Crystals of the Cu3Au type: formation energy and lattice parameter a

The entries in the table are the formation energy and lattice parameter a of 15 crystals of the Cu3Au type, computed with MACE-MPA-0 in MACE 0.3.16.

\begin{tabular}{lrr}
\hline
crystal & formation energy (eV/atom) & a (Å) \\
\hline
TaZn3 & -0.0636 & 3.9339 \\
LiAl3 & -0.0868 & 4.0304 \\
LiPt3 & -0.4151 & 3.8615 \\
Cu3As & 0.0435 & 3.7595 \\
ScPd3 & -0.8506 & 4.0339 \\
NbZn3 & -0.1652 & 3.9448 \\
SrBi3 & -0.4598 & 5.0810 \\
Al3Pt & -0.4831 & 3.8931 \\
GaCu3 & -0.1020 & 3.7011 \\
CdPb3 & 0.0331 & 4.9149 \\
ScPt3 & -1.0561 & 4.0208 \\
NbAg3 & 0.4979 & 4.1987 \\
NiW3 & 0.1439 & 3.8807 \\
NbPt3 & -0.4980 & 3.9984 \\
VIr3 & -0.4726 & 3.8397 \\
\hline
\end{tabular}

- If the crystals are sorted by lattice parameter a, their formation energy shows no clear pattern.
- With 4.0304 Å and 4.0339 Å, LiAl3 and ScPd3 are close in lattice parameter a, yet their formation energy is -0.0868 eV/atom and -0.8506 eV/atom respectively.
- Among the entries, 4 crystals contain platinum. Their formation energy averages -0.6131 eV/atom, while the others average -0.1347 eV/atom.
- The highest formation energy in the table belongs to NbAg3 (0.4979 eV/atom), the lowest to ScPt3 (-1.0561 eV/atom).